Calculations with PBEsol in the unnamed code give the maximum atomic spin moment and mean nearest-neighbour distance for each of the 17 crystals of two elements in the table.

```
crystal  structure  max. spin moment of an atom (μB)  mean nearest-neighbour distance (Å)
TiAg      I4_1/amd                               1.0                                 2.85
FePb         P2_13                               2.3                                 2.72
CrSb     NiAs type                               2.6                                 2.69
MnPt     CsCl type                               3.8                                 2.66
CrPt        P4/mmm                               0.7                                 2.63
CoPt          R-3m                               1.9                                 2.62
Mg2Co       P6_222                               1.1                                 2.61
FePd     CsCl type                               3.1                                 2.60
FeSb2         Pa-3                               1.4                                 2.58
Ni7Pd        Fm-3m                               0.7                                 2.50
GdNi5       P6/mmm                               6.9                                 2.46
FeCo2        P-6m2                               1.6                                 2.44
TiCo2     P6_3/mmc                               0.4                                 2.44
FeNi          Pmmn                               2.5                                 2.44
FeNi     CsCl type                               2.7                                 2.43
MnGe         P2_13                               2.0                                 2.38
CrN         I4/mmm                               1.8                                 2.03
```

Comparing the maximum atomic spin moment with the mean nearest-neighbour distance, no clear pattern appears in these data. If we take only the 4 crystals that contain nickel, the mean maximum atomic spin moment is 3.2 μB. The crystals outside this group give a mean of 1.8 μB.